# Results for crystals that contain tellurium: effective electron mass, minimum direct gap and effective hole mass

The table lists the calculated effective electron mass, minimum direct gap and effective hole mass of 10 crystals that contain tellurium. All values were obtained with rSCAN in VASP 6.6.1.

```
crystal       structure  electron mass (mₑ)  minimum direct gap (eV)  hole mass (mₑ)
Sc2TeO2          I4/mmm                 1.5                     1.99             0.4
TiRuTe     half-Heusler                 0.6                     1.66             0.6
KLaTe2             R-3m                 0.6                     2.48             0.5
LiAlTe2           I-42d                 0.4                     2.72             0.5
CdTe2              Pa-3                 0.3                     0.91             0.3
LiInTe2           I-42d                 0.2                     1.87             0.4
BeCd2Te2S         I-4m2                 0.2                     1.34             0.3
MgCd2Te2S         I-4m2                 0.2                     1.56             0.3
SrSn3Te4          Pm-3m                 0.1                     0.36             0.1
CdTe           wurtzite                 0.1                     1.14             0.2
```

Of the crystals listed, LiAlTe2 has the largest minimum direct gap (2.72 eV) and SrSn3Te4 the smallest minimum direct gap (0.36 eV). Where the effective hole mass is larger, the minimum direct gap is mostly larger too. Counter to this tendency, the minimum direct gap of TiRuTe (1.66 eV) is smaller than that of Sc2TeO2 (1.99 eV), even though the effective hole mass of TiRuTe is larger (0.6 mₑ vs 0.4 mₑ). The mean minimum direct gap amounts to 1.24 eV for the 4 crystals that contain cadmium and to 1.85 eV for all other crystals in the table.